**A table of crystals that contain germanium and their densities of states near the Fermi level**

We calculated the densities of states near the Fermi level of 11 crystals that contain germanium. The method was LDA, and the program was GPAW. The results fill the table below. The structures themselves were not relaxed here. That was done before, with PBE. One column needs no calculation. The mean atomic mass comes straight from the formula.

```
crystal            mean atomic mass (u)  DOS within 0.2 eV of the Fermi level (states/eV per atom)
Co4GeBi (P-6m2)                   86.22                                                       1.21
KGeAsCl2 (P-6m2)                  51.51                                                       1.16
Hf2Ni2Si3Ge (Pm)                  78.91                                                       0.47
TiGeSe4 (Cmmm)                    72.73                                                       0.46
Co3PdSi3Ge (R3)                   55.01                                                       0.44
TiSiGe (Fdd2)                     49.53                                                       0.38
TiSiGe (C2/c)                     49.53                                                       0.37
NiPtSiGe (P2_1/m)                 88.62                                                       0.37
TiVSi3Ge (C2)                     42.62                                                       0.35
CoPtSiGe (P2_1/m)                 88.68                                                       0.24
Ge3Sn (C2/m)                      84.15                                                       0.06
```

Does the mean atomic mass follow the density of states near the Fermi level here? Not in any clear way. Co4GeBi has the highest density of states near the Fermi level in the table, at 1.21 states/eV per atom. Ge3Sn has the lowest, at 0.06 states/eV per atom. 7 crystals in the table contain silicon. Their mean density of states near the Fermi level is 0.37 states/eV per atom. For the rest, it is 0.72 states/eV per atom.